The entries of the following table give the change in volume per atom and distance to the site's neighbours of 20 point defects in crystals that contain scandium, as computed with PBEsol in VASP 6.6.1.

| crystal | crystal structure | defect | change in volume (%) | mean distance to neighbours (Å) |
|---|---|---|---|---|
| Sc3InN4 | C2/m | 6.25% C | 0.683 | 2.274 |
| YSc5N6 | Pmmm | Hf-doped, cell of 24 atoms | −0.093 | 2.212 |
| Sc5InN6 | P-3m1 | 16.7% Si | 10.455 | 2.812 |
| ScIn3N4 | Pm | 12.5% C | 1.115 | 2.170 |
| Sc | hcp | Li-doped, cell of 36 atoms | −0.407 | 3.231 |
| ScAlO3 | R3c | Hf-doped, cell of 40 atoms | 0.690 | 2.103 |
| Sc7AlN8 | C2/m | S-doped, cell of 32 atoms | 3.063 | 2.394 |
| ScGaN2 | P-4m2 | 6.25% O | 0.774 | 2.092 |
| Sc2AlN3 | Immm | 16.7% Si, −1.5% biaxial strain in the (001) plane | 12.133 | 2.493 |
| ScTaO4 | Cmmm | F-doped, −3% biaxial strain in the (100) plane, cell of 24 atoms | −0.152 | 2.147 |
| YScInN3 | P-3m1 | S-doped, cell of 36 atoms | 2.741 | 2.541 |
| LuSc2N3 | P-3m1 | 8.33% C | 0.962 | 2.279 |
| ScAlInN3 | P3m1 | Hg-doped, cell of 36 atoms | 0.479 | 2.235 |
| Sc3AlN4 | R-3m | 6.25% S | 3.073 | 2.373 |
| YSc4N5 | R-3m | 20% C | 2.240 | 2.331 |
| ScPdSb | Imm2 | Au-doped, +0.75% biaxial strain in the (110) plane, cell of 24 atoms | 0.537 | 2.791 |
| ScNiSb | half-Heusler | 25% Hf | −0.122 | 2.577 |
| Sc5Al3N8 | P-6m2 | 12.5% C | 1.777 | 2.131 |
| Sc2AlInO6 | R3 | Hf-doped, cell of 40 atoms | 1.713 | 2.076 |
| Sc2TaNbO8 | P2 | Hf-doped, cell of 24 atoms | 0.654 | 2.076 |

Among all entries, the largest change in volume per atom is found for Sc2AlN3 with 16.7% Si and the smallest change in volume per atom for Li-doped Sc, with values of 12.133 % and −0.407 % respectively. Comparing the change in volume per atom with the distance to the site's neighbours across the table reveals no clear trend.